This memo covers 20 crystals that contain oxygen. For each, density of states near the Fermi level and maximum atomic spin moment were calculated with TPSS, using VASP 6.6.1. The input structures had already been relaxed using r2SCAN.

```
crystal    structure  DOS within 0.2 eV of the Fermi level (states/eV per atom)  max. spin moment of an atom (μB)
Fe2O3           R-3c                                                        1.0                               3.7
TiTaO4         I-4m2                                                        0.6                               0.7
Y3CoO6         P-62m                                                        0.6                               2.4
LiNiO2          R-3m                                                        0.6                               0.8
LuFe2BiO6     P4/mmm                                                        0.5                               2.6
TiNbO4         I-4m2                                                        0.5                               0.5
Ba2CoWO6       Fm-3m                                                        0.5                               2.6
Ni2PbO3         Cmmm                                                        0.5                               0.5
AlRuBi2O6        R-3                                                        0.4                               0.7
Sr2CrO4       I4/mmm                                                        0.4                               1.9
Sr2HfFeO6      Fm-3m                                                        0.4                               1.6
Cr2TlBiO6       Pmm2                                                        0.4                               2.0
BaSrZrVO6      F-43m                                                        0.3                               0.9
InCuSn2O6       Amm2                                                        0.3                               0.1
Ca2TaFeO6     P4/mmm                                                        0.3                               3.2
VPb2O4        I4/mmm                                                        0.3                               1.0
TaFePb2O6     P4/mmm                                                        0.3                               3.7
Sr2TaFeO6     P4/mmm                                                        0.2                               3.4
Ba2TaFeO6     P4/mmm                                                        0.2                               3.6
LaMgTiO4        I4mm                                                        0.1                               0.9
```

Knowing the density of states near the Fermi level of a crystal in this table does not help predict its maximum atomic spin moment. Going down the group, with all else fixed, the maximum atomic spin moment grows steadily: Ca2TaFeO6 3.2 μB, Sr2TaFeO6 3.4 μB, Ba2TaFeO6 3.6 μB. Mean maximum atomic spin moment: 3.1 μB for the 7 crystals that contain iron, 1.2 μB for the rest.